**Calculated maximum shift of a host atom, outward shift of the neighbours and defect formation energy of ruthenium vacancies in crystals that contain ruthenium**

The values in this table are calculated maximum shift of a host atom, outward shift of the neighbours and defect formation energy for 9 ruthenium vacancies in crystals that contain ruthenium, obtained with MACE-MPA-0 as implemented in MACE.

```
crystal   crystal structure                                                defect  max. shift of a host atom (Å)  mean outward shift of neighbours (Å)  defect formation energy (eV)
Al2Ru                I4/mmm                          Ru vacancy, cell of 26 atoms                           0.07                                 −0.03                         0.617
MgRuSn4              I4/mcm                          Ru vacancy, cell of 23 atoms                           0.04                                 −0.01                         1.639
PtRu3                  Imm2  Ru vacancy (next to 3 Pt and 9 Ru), cell of 35 atoms                           0.07                                 −0.01                         1.891
TaRu3            Cu3Au type                          Ru vacancy, cell of 31 atoms                           0.11                                 −0.04                         2.149
Ru6WMo                P-6m2            Ru vacancy (site 2 of 2), cell of 23 atoms                           0.04                                 −0.02                         2.855
AlAgRhRu              F-43m                          Ru vacancy, cell of 31 atoms                           0.34                                 −0.14                        −0.614
RhRu11                 Amm2            Ru vacancy (site 7 of 8), cell of 35 atoms                           0.03                                 −0.01                         2.743
YRu3B2               P6/mmm                          Ru vacancy, cell of 35 atoms                           0.08                                 −0.01                         2.186
RuGe                  P2_13                          Ru vacancy, cell of 31 atoms                           0.14                                 −0.05                         0.321
```

The maximum shift of a host atom and the outward shift of the neighbours tend to move in opposite directions: a larger maximum shift of a host atom usually goes with a smaller outward shift of the neighbours. Compare the Ru vacancy in YRu3B2 and the Ru vacancy in Ru6WMo: the maximum shift of a host atom is 0.08 Å for the Ru vacancy in YRu3B2 and 0.04 Å for the Ru vacancy in Ru6WMo, while the outward shift of the neighbours is −0.01 Å and −0.02 Å. So the crystal with the larger maximum shift of a host atom here has the larger outward shift of the neighbours. Each defect is neutral, and its energy assumes that atoms are exchanged with the pure elements.